### The distance to the site's neighbours and change in volume per atom of point defects in crystals that contain indium, as calculated

The following table holds calculated values of the distance to the site's neighbours and change in volume per atom for 9 point defects in crystals that contain indium. The calculations were done with vdW-DF-C09 in SIESTA.

\begin{tabular}{lrrrr}
\hline
crystal & crystal structure & defect & mean distance to neighbours (Å) & change in volume (\%) \\
\hline
InCuO2 & P6\_3/mmc & 12.5\% Sn, −3.6\% biaxial strain in the (0001) plane & 2.1239 & 0.62 \\
Sc2GaIn2N5 & R3m & 20\% C & 2.3283 & 2.31 \\
In3SbAs2 & Cm & 8.33\% Cd & 2.6884 & -0.55 \\
In4As3P & P-42m & 16.7\% S, +1.6\% biaxial strain in the (001) plane & 2.6968 & 0.24 \\
InSb & zinc blende & Al-doped, cell of 32 atoms & 2.7104 & -1.08 \\
In4Se3S & P3m1 & 16.7\% Br & 2.9438 & -0.15 \\
InTe & I4/mcm & Sb-doped, cell of 32 atoms & 2.9966 & -0.08 \\
InBr & Cmcm & Te-doped, cell of 24 atoms & 3.1158 & -1.84 \\
CaIn2 & Cmcm & 25\% Pb, +1\% biaxial strain in the (10-10) plane & 3.3396 & 5.53 \\
\hline
\end{tabular}

Of all crystals listed, CaIn2 with 25% Pb has the largest change in volume per atom, at 5.53 %, and Te-doped InBr the smallest, at -1.84 %. Within this table, the change in volume per atom gives no clear indication of the distance to the site's neighbours.